Here I have collected minimum optical phonon frequency and mean nearest-neighbour distance for 9 crystals that contain niobium. All values were calculated with SevenNet-l3i5, using SevenNet 0.13.0.

| crystal | structure | min. optical phonon at Γ (cm⁻¹) | mean nearest-neighbour distance (Å) |
|---|---|---|---|
| Nb5P6 | P6_3/mcm | -44.23 | 2.5248 |
| ErNbO4 | I-4m2 | -152.27 | 2.0363 |
| CsSrNbWO6 | F-43m | 36.69 | 2.2204 |
| NbPt4W6Mo | Pm | 44.53 | 2.6934 |
| KNb2BiO6 | I-42m | -80.45 | 2.1713 |
| ZrNbGe2O6 | P4/mmm | -270.22 | 2.1624 |
| NbSi2 | I4/mmm | 297.13 | 2.6637 |
| ZrNbPb2O6 | Pmm2 | -62.83 | 2.1522 |
| Ca3Nb2SnO9 | P-3m1 | -213.98 | 2.1139 |

NbPt4W6Mo has the largest mean nearest-neighbour distance here, at 2.6934 Å, and ErNbO4 the smallest, at 2.0363 Å. Broadly, a higher minimum optical phonon frequency comes with a larger mean nearest-neighbour distance in this table, although the pattern is not strict. The tendency does not hold for ErNbO4 and ZrNbGe2O6. Although ErNbO4 has the higher minimum optical phonon frequency, -152.27 cm⁻¹ compared with -270.22 cm⁻¹, its mean nearest-neighbour distance of 2.0363 Å is smaller than the 2.1624 Å of ZrNbGe2O6. Negative entries in the phonon frequency table are how imaginary frequencies are listed here. Where one appears, the structure is not stable in the form that was computed. It should be kept in mind that calculations like these do not show which of the crystals can be made. Some have so far been described only on paper.